# Calculated minimum direct gaps of crystals that contain gallium

We report calculated minimum direct gaps for 12 crystals that contain gallium. Calculations used HSE06@PBE in GPAW. All structures had been relaxed with PBE prior to these calculations. Unlike the other columns, the mean atomic mass follows from the chemical formula rather than from calculation.

\begin{tabular}{lrr}
\hline
crystal & mean atomic mass (u) & minimum direct gap (eV) \\
\hline
GaP (zinc blende) & 50.3 & 2.4 \\
AlGa5P6 (Pm) & 46.8 & 2.3 \\
GaAlN2 (Pmc2\_1) & 31.2 & 4.1 \\
YGaN2 (Cm) & 46.7 & 2.3 \\
LiGaAsI (R3m) & 69.6 & 1.2 \\
MgGa2O4 (Imma) & 32.5 & 4.1 \\
Ga4B3P7 (Cm) & 37.7 & 1.5 \\
Al5GaSb4AsP (Pm) & 66.5 & 1.1 \\
Al2GaBP4 (Cm) & 32.3 & 1.5 \\
GaInBi2O6 (P-6m2) & 69.8 & 3.1 \\
AlGa2In3P6 (P31m) & 58.1 & 1.6 \\
NbGaPb2O6 (P4/mmm) & 67.3 & 2.9 \\
\hline
\end{tabular}

Minimum direct gap varies independently of mean atomic mass across the listed crystals, as far as the table shows. For LiGaAsI and GaInBi2O6, mean atomic mass agrees closely (69.6 u against 69.8 u), but minimum direct gap does not (1.2 eV against 3.1 eV). Crystals that contain oxygen (3 in total) show a mean minimum direct gap of 3.4 eV, compared with 2.0 eV for the others.